## Sheets that contain selenium: effective electron mass and band gap

Below are the effective electron mass and band gap of 11 sheets that contain selenium, all calculated in GPAW at the r2SCAN level.

| crystal | electron mass (mₑ) | band gap (eV) |
|---|---|---|
| Pd2Pt2TeSe4S3 | 1.3 | 1.528 |
| PdPtTeSe2S | 1.0 | 1.524 |
| Al2In2SeS3 | 0.8 | 2.574 |
| PdPtTe2Se2 | 0.7 | 1.475 |
| HgSnSe2 | 0.4 | 1.661 |
| Pt3Se2S4 | 0.4 | 1.870 |
| HfSn2Se3S3 | 0.4 | 0.806 |
| Ga8Se5S3 | 0.3 | 2.581 |
| AlGaIn2SeS3 | 0.3 | 2.432 |
| AlGa3In4Se2S6 | 0.3 | 2.373 |
| Bi2Sb2Te3Se3 | 0.1 | 0.617 |

In this table, band gap and effective electron mass show no clear relation. Of all entries, Pd2Pt2TeSe4S3 has the largest effective electron mass, at 1.3 mₑ, while Bi2Sb2Te3Se3 has the smallest, at 0.1 mₑ.